Films with (110) faces that contain tungsten: mean nearest-neighbour distance and surface energy

Calculated mean nearest-neighbour distance and surface energy for 10 films with (110) faces that contain tungsten are given in the table. The calculations used EAM as implemented in LAMMPS.

<table>
<tr><th>crystal</th><th>crystal structure</th><th>film</th><th>mean nearest-neighbour distance (Å)</th><th>surface energy (J/m²)</th></tr>
<tr><td>WMo3(110)</td><td>P4/mmm</td><td>8.9 Å</td><td>2.7064</td><td>2.3</td></tr>
<tr><td>W6Mo(110)</td><td>C2/m</td><td>13.0 Å</td><td>2.7063</td><td>2.8</td></tr>
<tr><td>Ta2W(110)</td><td>P4/mmm</td><td>9.2 Å</td><td>2.7649</td><td>2.1</td></tr>
<tr><td>TaW(110)</td><td>CsCl type</td><td>11.5 Å</td><td>2.7676</td><td>2.2</td></tr>
<tr><td>TaWMo(110)</td><td>I4mm</td><td>6.7 Å</td><td>2.7262</td><td>2.2</td></tr>
<tr><td>TaW3(110)</td><td>Fm-3m</td><td>9.0 Å</td><td>2.7395</td><td>2.4</td></tr>
<tr><td>FeW3(110)</td><td>Fm-3m</td><td>6.5 Å</td><td>2.6365</td><td>2.5</td></tr>
<tr><td>W3Mo2(110)</td><td>I4/mmm</td><td>6.7 Å</td><td>2.7128</td><td>2.4</td></tr>
<tr><td>WMo6(110)</td><td>C2/m</td><td>13.0 Å</td><td>2.6947</td><td>2.4</td></tr>
<tr><td>Ta3WMo2(110)</td><td>P4/mmm</td><td>9.0 Å</td><td>2.7530</td><td>2.2</td></tr>
</table>

Crystals with a larger mean nearest-neighbour distance tend to have a lower surface energy, although the trend is not strict. Compare TaW3(110) with WMo3(110). The mean nearest-neighbour distance is 2.7395 Å for TaW3(110) and 2.7064 Å for WMo3(110), so it is larger for TaW3(110), yet the surface energy of TaW3(110), 2.4 J/m², is higher than the 2.3 J/m² of WMo3(110). WMo3(110) and W6Mo(110) are practically equal in mean nearest-neighbour distance (2.7064 Å, 2.7063 Å) yet differ clearly in surface energy (2.3 J/m², 2.8 J/m²). The mean nearest-neighbour distance ranges from 2.6365 Å for FeW3(110) to 2.7676 Å for TaW(110).